### Crystals that contain caesium: effective electron mass and minimum direct gap

For 9 crystals that contain caesium I computed the effective electron mass and minimum direct gap with PBE in GPAW 26.7.0, and the results are collected in the table below. The geometries used here come from an earlier relaxation with PBEsol. The mean atomic mass is included for reference and follows from the formula, not from any calculation.

```
crystal              structure  mean atomic mass (u)  electron mass (mₑ)  minimum direct gap (eV)
Cs2Ge2Br3Cl3              P4mm                  75.7                0.13                     0.54
CsNaPb2I6               P4/mmm                 133.2                0.17                     1.23
Cs2Pb2I3Br3               Cmmm                 130.1                0.16                     1.32
CsSnF3        cubic perovskite                  61.7                0.34                     1.43
CsNaPb2Br6              P4/mmm                 105.0                0.21                     1.52
Cs6ZnSnSe6                  Cm                 104.0                0.42                     1.56
Cs2PbO3                   Cmcm                  86.8                0.47                     1.67
CsLiTa2O6                Fm-3m                  59.8                0.41                     2.14
CsZnPS4                    I-4                  51.1                1.45                     2.68
```

Crystals with a larger effective electron mass tend to have a larger minimum direct gap as well, though the trend is not strict. The trend breaks for CsNaPb2I6 relative to Cs2Pb2I3Br3, where a larger effective electron mass (0.17 mₑ rather than 0.16 mₑ) comes with a minimum direct gap that is smaller, namely 1.23 eV rather than 1.32 eV. The minimum direct gap spans from 0.54 eV for Cs2Ge2Br3Cl3 up to 2.68 eV for CsZnPS4. Averaged over the 3 entries that contain bromine, the minimum direct gap is 1.13 eV, while the remaining crystals average 1.79 eV.